For 17 films that contain silicon, the mean nearest-neighbour distance, density of states near the Fermi level and work function were computed with LDA. The program used was SIESTA 5.4.2. The table summarises the results.

```
crystal          crystal structure                     film  mean nearest-neighbour distance (Å)  DOS within 0.2 eV of the Fermi level (states/eV per atom)  work function (eV)
CoNi3Si4(001)                    –  11 Å, Co at the surface                                 2.24                                                       0.34               4.528
Zn3Cu3Si2(100)                   –   7 Å, Zn at the surface                                 2.47                                                       0.24               4.382
TiSiGe(100)                   Fdd2                    4.9 Å                                 2.35                                                       0.51               4.793
Cu3Si(100)                       –   7 Å, Cu at the surface                                 2.42                                                       0.25               4.769
Ti3Si2Ge10(001)                  –  11 Å, Si at the surface                                 2.56                                                       0.41               4.836
Zr9Si4C2(100)                    –   11 Å, C at the surface                                 2.40                                                       0.73               2.767
Ni3PdSi4(001)                    –  11 Å, Pd at the surface                                 2.27                                                       0.32               4.576
ZrNiSi2(010)                Pmn2_1                   11.4 Å                                 2.41                                                       0.48               3.212
NiPdSi2(100)                  P2_1                    9.0 Å                                 2.34                                                       0.38               5.050
CoNiSi2(010)                Pmn2_1                    5.2 Å                                 2.25                                                       0.97               5.018
Cu3Au3Si2(100)                   –   7 Å, Au at the surface                                 2.47                                                       0.38               5.219
TiNiSi2(100)                     –   8 Å, Ti at the surface                                 2.37                                                       0.46               4.380
NiSi(001)                     Pnma                    5.6 Å                                 2.22                                                       0.62               4.381
Si3C(11-20)                   P3m1                   11.8 Å                                 2.00                                                       0.18               4.660
Ni4Si3Ge(100)                    –  10 Å, Ge at the surface                                 2.28                                                       0.42               4.731
Zr2NiSi(001)                     –   8 Å, Si at the surface                                 2.52                                                       1.04               4.144
ZrTiSi2(110)                Pmn2_1                    9.7 Å                                 2.49                                                       0.56               4.137
```

If we compare density of states near the Fermi level and mean nearest-neighbour distance, no consistent pattern emerges in this set. Of the crystals in the table, Ti3Si2Ge10(001) has the largest mean nearest-neighbour distance, 2.56 Å, and Si3C(11-20) has the smallest, 2.00 Å.